**Shear modulus, minimum optical phonon frequency and Debye temperature for a set of crystals that contain bismuth**

The values in the table come from PET-OMat-S calculations in UPET and give the shear modulus, minimum optical phonon frequency and Debye temperature of 11 crystals that contain bismuth.

```
crystal     structure  shear modulus (GPa)  min. optical phonon at Γ (cm⁻¹)  elastic Debye temperature (K)
ZnBiS            Pnma                 9.00                              -54                         133.79
In2Au2Bi         P3m1                 5.37                               15                          81.26
Cu2AuBi3        P-3m1                17.16                               29                         145.18
AlGaBi2          P3m1                19.95                               29                         181.95
InBiTe2          R-3m                13.93                               39                         144.18
Eu2MnCrBi4       Imm2                22.69                               41                         170.93
RbBiSe2          R-3m                18.28                               50                         184.86
NbSnBi             Cc                47.40                               51                         254.01
Zr6GeBi2        P-62m                45.36                               73                         272.84
AlFeBi2O6         R-3                73.10                               95                         429.39
TaSi2BiO8       I-4m2                73.49                              107                         484.41
```

The minimum optical phonon frequency is highest for TaSi2BiO8, at 107 cm⁻¹, and lowest for ZnBiS, at -54 cm⁻¹. Crystals with a higher minimum optical phonon frequency tend to have a higher Debye temperature as well, though the relation is not strict. The tendency does not hold for InBiTe2 and AlGaBi2. With 39 cm⁻¹ against 29 cm⁻¹, InBiTe2 has the higher minimum optical phonon frequency, yet its Debye temperature is lower: 144.18 K against 181.95 K. We give imaginary frequencies with a negative sign in the table. A structure with such a frequency is not stable in the form shown.